### Defect formation energy and density of states near the Fermi level of point defects in crystals that contain zirconium

Here, 11 point defects in crystals that contain zirconium are listed with their defect formation energy and density of states near the Fermi level. Each value was computed with PBEsol in Quantum ESPRESSO.

```
crystal     crystal structure                                                                       defect  defect formation energy (eV)  DOS within 0.4 eV of the Fermi level (states/eV per atom)
ZrTi2                  P6/mmm                                          Ti-on-Zr antisite, cell of 36 atoms                           0.0                                                        1.2
Zr3ZnCu2                Fd-3m                                          Cu-on-Zr antisite, cell of 24 atoms                           0.6                                                        1.0
Zr2Al                P6_3/mmc                           Al-on-Zr antisite (14-fold site), cell of 36 atoms                           0.8                                                        0.8
ZrZn2             cubic Laves                                          Zn-on-Zr antisite, cell of 24 atoms                          −0.3                                                        0.8
ZrMo2             cubic Laves                                          Mo-on-Zr antisite, cell of 24 atoms                           1.3                                                        0.7
ZrHfTi2Si8               C222      Zr-on-Si antisite (next to 2 Hf, 5 Si, 2 Ti and 1 Zr), cell of 36 atoms                           1.5                                                        0.4
Zr2AlN               P6_3/mmc                                           Al-on-N antisite, cell of 32 atoms                           7.5                                                        0.4
Zr3TiN4                 Pm-3m                          N vacancy (next to 2 Ti and 4 Zr), cell of 31 atoms                           3.2                                                        0.4
Zr4AlInN2               P-6m2  Al-on-In antisite, −2% biaxial strain in the (0001) plane, cell of 32 atoms                           0.0                                                        0.4
ZrHfN2                 P4/nmm                                                 Zr vacancy, cell of 31 atoms                           3.1                                                        0.3
Zr3CN2                  P-3m1                           Zr vacancy (next to 3 C and 3 N), cell of 23 atoms                           5.8                                                        0.2
```

In most cases, a higher density of states near the Fermi level goes with a lower defect formation energy. One exception can be seen when the Al-on-Zr antisite in Zr2Al is compared with the Al-on-In antisite in Zr4AlInN2. The Al-on-Zr antisite in Zr2Al has the higher density of states near the Fermi level, 0.8 states/eV per atom against 0.4 states/eV per atom. But its defect formation energy is higher, 0.8 eV against 0.0 eV. The Al-on-N antisite in Zr2AlN and the Zr vacancy in ZrHfN2 are another exception. The Al-on-N antisite in Zr2AlN has the higher density of states near the Fermi level, with 0.4 states/eV per atom against 0.3 states/eV per atom. Still, its defect formation energy of 7.5 eV is higher than the 3.1 eV of the Zr vacancy in ZrHfN2. All defects here carry no charge. The energies refer to atoms exchanged with the pure elements.